# A table of point defects in crystals that contain oxygen: change in volume per atom, distance to the site's neighbours and gap between filled and empty levels

For each of 7 point defects in crystals that contain oxygen, the table gives the change in volume per atom, distance to the site's neighbours and gap between filled and empty levels, computed with HISS using the unnamed code.

| crystal | crystal structure | defect | change in volume (%) | mean distance to neighbours (Å) | gap between filled and empty levels (eV) |
|---|---|---|---|---|---|
| YVO4 | I4_1/a | Ta-doped, cell of 24 atoms | 1.73 | 1.851 | 5.425 |
| LaNbO4 | I4_1/a | Ta-doped, cell of 48 atoms | 0.01 | 1.857 | 6.756 |
| SrZrTeO6 | P312 | Hf-doped, cell of 54 atoms | -0.07 | 2.082 | 5.750 |
| MgAl2O4 | Cmcm | As-doped, cell of 70 atoms | 2.01 | 2.082 | 6.142 |
| GeO2 | P3_121 | 4.17% Se | 4.58 | 2.257 | 4.390 |
| CaGe2O5 | P-1 | 10% Se | 8.72 | 2.371 | 4.231 |
| SrO2 | Cmcm | 25% Ba | 5.47 | 2.642 | 5.220 |

No crystal in the table has a gap between filled and empty levels above that of Ta-doped LaNbO4, which comes to 6.756 eV, and none falls below that of CaGe2O5 with 10% Se, at 4.231 eV. A larger change in volume per atom tends to go with a smaller gap between filled and empty levels in this table. One pair that breaks the pattern is Ta-doped LaNbO4 and Hf-doped SrZrTeO6. Although Ta-doped LaNbO4 has a larger change in volume per atom (0.01 %, compared with -0.07 % for Hf-doped SrZrTeO6), its gap between filled and empty levels is larger (6.756 eV, compared with 5.750 eV).